Using Quantum ESPRESSO 7.5 with PBE, I calculated the density of states near the Fermi level, formation energy and volume per atom of 6 crystals of space group Pmmm, as listed below. Unlike the other columns, the mean atomic mass came from the formula alone.

| crystal | DOS within 0.2 eV of the Fermi level (states/eV per atom) | mean atomic mass (u) | formation energy (eV/atom) | volume per atom (Å³) |
|---|---|---|---|---|
| CuPd3 | 1.440 | 95.70 | −0.0463 | 14.587 |
| MnFeNiPt | 1.038 | 91.14 | −0.1500 | 13.102 |
| TaCoIrRu | 0.848 | 133.29 | −0.3753 | 14.019 |
| Fe2Co3Au3 | 0.844 | 109.92 | 0.1428 | 13.907 |
| Ti2NbVSi4 | 0.592 | 43.99 | −0.4206 | 14.548 |
| ZrAlB4 | 0.162 | 26.91 | −0.4443 | 9.442 |

The lowest formation energy belonged to ZrAlB4 (−0.4443 eV/atom) and the highest formation energy to Fe2Co3Au3 (0.1428 eV/atom). There was a general tendency for a higher formation energy to go with a higher density of states near the Fermi level. One exception was Fe2Co3Au3: its formation energy was higher than that of MnFeNiPt (0.1428 eV/atom against −0.1500 eV/atom), yet its density of states near the Fermi level was lower (0.844 states/eV per atom against 1.038 states/eV per atom).